### Density and volume per atom of crystals of two elements

Below are 11 crystals of two elements. The density and volume per atom in the table come from RPBE calculations run in VASP 6.6.1. The mean atomic mass column needs no calculation, since it is fixed by the formula.

```json
[
  {"crystal": "MgO", "structure": "rock salt", "mean atomic mass (u)": 20.2, "density (g/cm³)": 3.4, "volume per atom (Å³)": 9.8},
  {"crystal": "AlN", "structure": "wurtzite", "mean atomic mass (u)": 20.5, "density (g/cm³)": 3.2, "volume per atom (Å³)": 10.8},
  {"crystal": "GaP", "structure": "R-3m", "mean atomic mass (u)": 50.3, "density (g/cm³)": 3.9, "volume per atom (Å³)": 21.6},
  {"crystal": "AlAs", "structure": "zinc blende", "mean atomic mass (u)": 51.0, "density (g/cm³)": 3.5, "volume per atom (Å³)": 24.1},
  {"crystal": "CsMg3", "structure": "Pmm2", "mean atomic mass (u)": 51.5, "density (g/cm³)": 2.1, "volume per atom (Å³)": 40.6},
  {"crystal": "AlRu", "structure": "CsCl type", "mean atomic mass (u)": 64.0, "density (g/cm³)": 7.7, "volume per atom (Å³)": 13.8},
  {"crystal": "HfO2", "structure": "P4_2/nmc", "mean atomic mass (u)": 70.2, "density (g/cm³)": 10.1, "volume per atom (Å³)": 11.5},
  {"crystal": "NbAs", "structure": "I4_1md", "mean atomic mass (u)": 83.9, "density (g/cm³)": 7.7, "volume per atom (Å³)": 18.0},
  {"crystal": "PtS", "structure": "P4_2/mmc", "mean atomic mass (u)": 113.6, "density (g/cm³)": 9.7, "volume per atom (Å³)": 19.4},
  {"crystal": "Ta2H", "structure": "C222", "mean atomic mass (u)": 121.0, "density (g/cm³)": 15.1, "volume per atom (Å³)": 13.3},
  {"crystal": "BiTe", "structure": "R-3m", "mean atomic mass (u)": 168.3, "density (g/cm³)": 8.0, "volume per atom (Å³)": 34.9}
]
```

The density ranges from 2.1 g/cm³ for CsMg3 up to 15.1 g/cm³ for Ta2H. There is a tendency for the density to be higher where the mean atomic mass is higher. Compare CsMg3 with MgO: at 51.5 u against 20.2 u, the mean atomic mass of CsMg3 is higher, while its density of 2.1 g/cm³ is lower than the 3.4 g/cm³ of MgO. Although the atoms in CsMg3 are heavier, CsMg3 has the lower density because they take up more room, 40.6 Å³ per atom compared with 9.8 Å³ for MgO. Since density is mean atomic mass over volume per atom, that accounts for it fully.